The table below lists the entropy at 298 K, Debye temperature and maximum zone-centre phonon frequency without LO shift of 15 crystals of two elements, which I calculated with PET-OMAD-S in UPET 0.3.1. The mean atomic mass in the table is not a result of the calculations. It follows directly from the formula.

| crystal | entropy at 298 K (J/(K·mol of atoms)) | mean atomic mass (u) | elastic Debye temperature (K) | max. phonon at Γ, no LO shift (cm⁻¹) |
|---|---|---|---|---|
| SrCd (CsCl type) | 50.5 | 100 | 189.0 | 108 |
| MgAg3 (Cu3Au type) | 38.7 | 87 | 268.9 | 229 |
| Ca2Ge (antifluorite) | 37.0 | 51 | 270.5 | 182 |
| Ti3Hg (Pm-3n) | 31.6 | 86 | 378.5 | 294 |
| HfS2 (Fd-3m) | 30.8 | 81 | 258.3 | 326 |
| HfS2 (P2_1/c) | 29.7 | 81 | 306.5 | 391 |
| Al3Ni (P-6m2) | 25.8 | 35 | 411.7 | 354 |
| CaSi2 (R-3m) | 25.1 | 32 | 502.2 | 414 |
| OsS2 (Pnnm) | 21.5 | 85 | 472.1 | 500 |
| GeO2 (P4_12_12) | 20.2 | 35 | 320.3 | 903 |
| WC (WC type) | 16.1 | 98 | 610.5 | 637 |
| ReB2 (P6_3/mmc) | 13.2 | 69 | 704.3 | 766 |
| TiC (rock salt) | 13.1 | 30 | 862.4 | 519 |
| Li2O (antifluorite) | 12.3 | 10 | 948.1 | 536 |
| MgH2 (rutile) | 10.9 | 9 | 701.6 | 1493 |

If I compare two crystals from the table, the one with the higher Debye temperature more often than not has the lower entropy at 298 K. I would point to Ca2Ge and HfS2 (Fd-3m) as a case that goes against this. Although Ca2Ge has the higher Debye temperature (270.5 K, compared with 258.3 K), its entropy at 298 K (37.0 J/(K·mol of atoms)) is higher than that of HfS2 (Fd-3m) (30.8 J/(K·mol of atoms)).

Ti3Hg and HfS2 (P2_1/c) break the tendency too. I get a higher Debye temperature for Ti3Hg (378.5 K, compared with 306.5 K for HfS2 (P2_1/c)), but the entropy at 298 K of Ti3Hg is higher, at 31.6 J/(K·mol of atoms) compared with 29.7 J/(K·mol of atoms). I find the highest Debye temperature for Li2O, at 948.1 K, and the lowest for SrCd, at 189.0 K.